## Density and lattice parameter a across crystals of the CsCl type

The table below lists density and lattice parameter a for 13 crystals of the CsCl type. These are calculated values, obtained with PBE+D3(BJ) using VASP 6.6.1. Unlike the other columns, the mean atomic mass does not depend on the calculations. It is given by the formula.

```
crystal  mean atomic mass (u)  density (g/cm³)   a (Å)
PbTe                    167.4              9.1  3.9351
YHg                     144.7              9.7  3.6787
PbSe                    143.1              9.2  3.7229
PbS                     119.6              8.5  3.5962
MgAu                    110.6             10.8  3.2451
InRh                    108.9             11.0  3.2015
CuPd                     85.0             10.8  2.9693
LaMg                     81.6              4.6  3.8963
ZnNi                     62.0              8.9  2.8542
AlNi                     42.8              6.1  2.8578
TiAl                     37.4              4.0  3.1385
PN                       22.5              4.1  2.6382
NaH                      12.0              1.6  2.8962
```

The lattice parameter a is largest for PbTe, with 3.9351 Å, and smallest for PN, with 2.6382 Å. The lattice parameter a and the mean atomic mass broadly move together here. A larger lattice parameter a usually means a higher mean atomic mass, though not in every case. LaMg and PbS are a case where the trend breaks. Although LaMg has the larger lattice parameter a, at 3.8963 Å versus 3.5962 Å, its mean atomic mass is lower, at 81.6 u versus 119.6 u. The lattice parameter a increases step by step along PbS 3.5962 Å, PbSe 3.7229 Å, PbTe 3.9351 Å, where one element goes down the group.